Using WC as implemented in GPAW, the volume per atom, band gap and density were computed for 12 crystals of space group I-42d. The table summarizes these values.

\begin{tabular}{lrrr}
\hline
crystal & volume per atom (Å³) & band gap (eV) & density (g/cm³) \\
\hline
LiBO2 & 7.26 & 7.20 & 2.84 \\
Al2CO & 11.28 & 1.81 & 3.02 \\
AgGaS2 & 21.24 & 0.81 & 4.72 \\
LiAlSe2 & 23.12 & 2.90 & 3.45 \\
LiGaSe2 & 23.32 & 2.06 & 4.18 \\
AlAgSe2 & 24.11 & 1.04 & 5.04 \\
GaAuSe2 & 24.48 & 0.00 & 7.20 \\
GaAgSe2 & 24.50 & 0.16 & 5.68 \\
ZnSnAs2 & 25.05 & 0.00 & 5.53 \\
LiInSe2 & 26.00 & 1.57 & 4.47 \\
GaAgTe2 & 29.80 & 0.25 & 6.03 \\
CdSnSb2 & 33.95 & 0.00 & 5.80 \\
\hline
\end{tabular}

A clear trend appears in the series LiAlSe2 2.90 eV, LiGaSe2 2.06 eV, LiInSe2 1.57 eV. Here a single element moves down its group, and the band gap becomes smaller each time. In general, the density is lower where the band gap is larger, with some exceptions. The comparison of GaAgTe2 with ZnSnAs2 runs against this pattern. Although GaAgTe2 has a larger band gap (0.25 eV versus 0.00 eV), its density of 6.03 g/cm³ is higher than that of ZnSnAs2 (5.53 g/cm³). The mean band gap is 3.43 eV among the 4 crystals that contain lithium and 0.51 eV among those that do not.